**Table of mean nearest-neighbour distances for crystals of three elements**

The table below lists the mean nearest-neighbour distances of 17 crystals of three elements, which we calculate with PBEsol in VASP. The mean atomic mass is not a calculated result. It follows from the formula.

```
crystal                    mean atomic mass (u)  mean nearest-neighbour distance (Å)
ZnBeO2 (C2/m)                              26.6                                1.662
GaB4P5 (Cm)                                26.8                                1.997
Si5Ge3C4 (P3m1)                            33.9                                1.993
NbVO4 (I4_1md)                             34.6                                1.950
Ti3NiSi4 (Pm)                              39.3                                2.427
Ti2AlCu (P4/mmm)                           46.6                                2.713
SmCuO3 (cubic perovskite)                  52.4                                2.041
NiSiAs (half-Heusler)                      53.9                                2.436
NdClO (P4/nmm)                             65.2                                2.553
GeSn4C3 (P-43m)                            72.9                                2.275
CeCoRu (Imma)                             100.0                                2.606
Ga3Bi2As (Imm2)                           117.0                                2.555
Ni3Au3Sn2 (Pmm2)                          125.6                                2.664
In2BiSb3 (P-6m2)                          134.0                                3.124
Lu2MgTa (Heusler)                         138.8                                3.069
LuTlTe2 (I4/mcm)                          158.6                                3.074
LiPdPt6 (P4/mmm)                          160.5                                2.701
```

In2BiSb3 shows the largest mean nearest-neighbour distance in the table, at 3.124 Å, while ZnBeO2 has the smallest, at 1.662 Å. Crystals with a larger mean nearest-neighbour distance mostly have a higher mean atomic mass as well. The tendency does not hold for Ti2AlCu and GeSn4C3. With 2.713 Å against 2.275 Å, Ti2AlCu has the larger mean nearest-neighbour distance, yet its mean atomic mass (46.6 u) is lower than that of GeSn4C3 (72.9 u). The tendency also fails for In2BiSb3 and LiPdPt6. In2BiSb3 reaches a larger mean nearest-neighbour distance than LiPdPt6, 3.124 Å against 2.701 Å, and still ends up with a lower mean atomic mass: 134.0 u compared with 160.5 u.